# Formation energy, maximum atomic spin moment and volume per atom of crystals of three elements

The table lists the formation energy, maximum atomic spin moment and volume per atom of 9 crystals of three elements, calculated with PBE+U in VASP 6.6.1. Mean atomic mass is fixed by the formula and is not a result of the calculations.

```
crystal   structure  formation energy (eV/atom)  mean atomic mass (u)  max. spin moment of an atom (μB)  volume per atom (Å³)
Cr2S2O9        Fdd2                      −1.546                 24.01                               1.2                  13.7
Y3NiO6       Cmc2_1                      −3.221                 42.14                               2.0                  13.4
CrNi2O5        Cmcm                      −1.289                 31.17                               2.2                  10.9
Cs3CoO3      P2_1/c                      −1.470                 72.24                               2.9                  25.7
Rb6Fe2O5         Cm                      −1.442                 54.19                               3.7                  23.8
Cr2Te2O7       Imma                      −1.525                 42.84                               3.8                  12.8
Mn5CrO8          P1                      −2.113                 32.48                               4.6                  11.6
MnFeF4        P-4m2                      −2.719                 31.13                               4.7                  12.1
Gd3IrRu      P6_3/m                      −0.425                153.01                               7.0                  24.6
```

The volume per atom ranges from 10.9 Å³ for CrNi2O5 to 25.7 Å³ for Cs3CoO3. Where the volume per atom is larger, the mean atomic mass is usually higher too. One exception is Cr2S2O9 compared with Mn5CrO8: a larger volume per atom (13.7 Å³ against 11.6 Å³), but a lower mean atomic mass (24.01 u against 32.48 u). Of the crystals, 4 contain chromium. Their mean volume per atom is 12.2 Å³, against 19.9 Å³ for the others.